# Maximum gap near the Fermi level and maximum atomic spin moment for point defects in crystals that contain zirconium

Below are maximum gap near the Fermi level and maximum atomic spin moment of 8 point defects in crystals that contain zirconium, all computed with HSE06@PBE in GPAW 26.7.0. All crystal structures had first been relaxed with PBE.

```
crystal   crystal structure                                            defect  max. gap near the Fermi level (eV)  max. spin moment of an atom (μB)
Zr3N2O3              Cmc2_1                                           12.5% C                               2.244                               0.2
ZrSi2N4                  Pm                                           6.25% O                               1.686                               0.2
ZrP2O7                 Pa-3                        Cl-doped, cell of 40 atoms                               3.651                               0.2
ZrO2                 P2_1/c                                           6.25% N                               3.103                               0.2
ZrHfO4                P-4m2                                           12.5% F                               4.211                               0.2
BaZrO3                 Cmmm  8.33% N, +0.8% biaxial strain in the (110) plane                               2.131                               0.2
Li2ZrWO6                 R3                                           8.33% N                               2.056                               0.2
ZrSiO4             I4_1/amd                         N-doped, cell of 36 atoms                               3.260                               0.3
```

The largest maximum gap near the Fermi level belongs to ZrHfO4 with 12.5% F (4.211 eV), the smallest to ZrSi2N4 with 6.25% O (1.686 eV). Here maximum atomic spin moment says little about maximum gap near the Fermi level.